For 15 crystals of space group Pnma, we calculated the band gaps with LDA, using GPAW 26.7.0. The results are collected in the table below. The crystal structures had been relaxed with PBEsol before these calculations. The mean atomic mass needs no calculation beyond the formula of each crystal.

| crystal | mean atomic mass (u) | band gap (eV) |
|---|---|---|
| MnB | 32.9 | 0.000 |
| CoB | 34.9 | 0.000 |
| BaSO3 | 43.5 | 4.493 |
| Co3C | 47.2 | 0.000 |
| SrSi2 | 47.9 | 0.462 |
| Ni2Si | 48.5 | 0.000 |
| LaYO3 | 55.2 | 4.366 |
| SrSnS3 | 60.5 | 0.591 |
| LuYO3 | 62.4 | 4.226 |
| TiSe | 63.4 | 0.000 |
| BaCl2 | 69.4 | 4.751 |
| SnS | 75.4 | 0.609 |
| HfSnS3 | 78.7 | 0.779 |
| PtSi | 111.6 | 0.000 |
| HfPtSi | 133.9 | 0.000 |

Comparing the band gap with the mean atomic mass, no clear trend emerges across these crystals. The mean band gap is 4.362 eV among the 3 entries that contain oxygen and 0.599 eV among those that do not.

Band gaps calculated with LDA are usually smaller than measured ones.